Logged here are 11 crystals that contain arsenic with their effective hole mass and effective electron mass, computed at the PBE level using VASP. Unlike the other columns, the mean atomic mass is not a computed quantity but follows from the formula.

| crystal | structure | mean atomic mass (u) | hole mass (mₑ) | electron mass (mₑ) |
|---|---|---|---|---|
| Al2Ga2Sb3As | C2 | 79.20 | 0.07 | 0.03 |
| Al2Ga2SbAs3 | Cm | 67.49 | 0.11 | 0.05 |
| Al2In4As3P3 | Cm | 69.24 | 0.11 | 0.05 |
| GaAl3As4 | R3m | 56.29 | 0.18 | 0.08 |
| AlGaBAs3 | C222_1 | 55.38 | 0.19 | 0.31 |
| Al7Sb3As4 | R3m | 60.99 | 0.25 | 0.09 |
| AlAs | wurtzite | 50.95 | 0.27 | 0.19 |
| Al2In3AsP4 | Cm | 59.72 | 0.43 | 0.09 |
| Ga2BAsN4 | Pm | 35.15 | 0.89 | 0.43 |
| Zn2As2O7 | C2/m | 35.69 | 1.68 | 0.27 |
| Mg4As2O9 | P-3 | 26.07 | 2.38 | 0.37 |

The effective hole mass is largest for Mg4As2O9 (2.38 mₑ) and smallest for Al2Ga2Sb3As (0.07 mₑ). By and large, the mean atomic mass falls as the effective hole mass rises. Crystals whose effective hole mass is larger tend to have a mean atomic mass that is lower. Compare Al7Sb3As4 and GaAl3As4. Although Al7Sb3As4 has the larger effective hole mass (0.25 mₑ, with 0.18 mₑ for GaAl3As4), its mean atomic mass is higher, at 60.99 u against 56.29 u. Splitting the table, the 8 crystals that contain aluminium average 0.20 mₑ in effective hole mass, and the rest average 1.65 mₑ.